# Computed density of states near the Fermi level and Fermi velocity for crystals of space group P6/mmm

I calculated the density of states near the Fermi level and Fermi velocity of 9 crystals of space group P6/mmm with r2SCAN, running VASP 6.6.1, and set out the values in the table below. I did not relax the structures with the method used for the properties but beforehand, with PBEsol.

| crystal | DOS within 0.2 eV of the Fermi level (states/eV per atom) | mean Fermi velocity (×10⁵ m/s) |
|---|---|---|
| MnB2 | 0.34 | 4.65 |
| LaHg2 | 0.66 | 5.78 |
| YGa2 | 0.36 | 6.90 |
| ScB2 | 0.27 | 6.40 |
| LaCu2 | 0.58 | 5.70 |
| Ni | 1.40 | 2.02 |
| WB2 | 0.43 | 7.89 |
| Ti | 0.80 | 2.38 |
| NbAl2 | 0.58 | 4.38 |

The density of states near the Fermi level ranges from 0.27 states/eV per atom for ScB2 to 1.40 states/eV per atom for Ni. Looking down the table, I see that the crystals with a higher Fermi velocity mostly show a lower density of states near the Fermi level. Consider LaHg2 and MnB2. The Fermi velocity is 5.78 ×10⁵ m/s for LaHg2 and 4.65 ×10⁵ m/s for MnB2, so LaHg2 has the higher Fermi velocity. Its density of states near the Fermi level, however, is higher: 0.66 states/eV per atom, as against 0.34 states/eV per atom. Averaged over the 3 crystals that contain boron, the density of states near the Fermi level is 0.35 states/eV per atom. For the remaining crystals the mean is 0.73 states/eV per atom.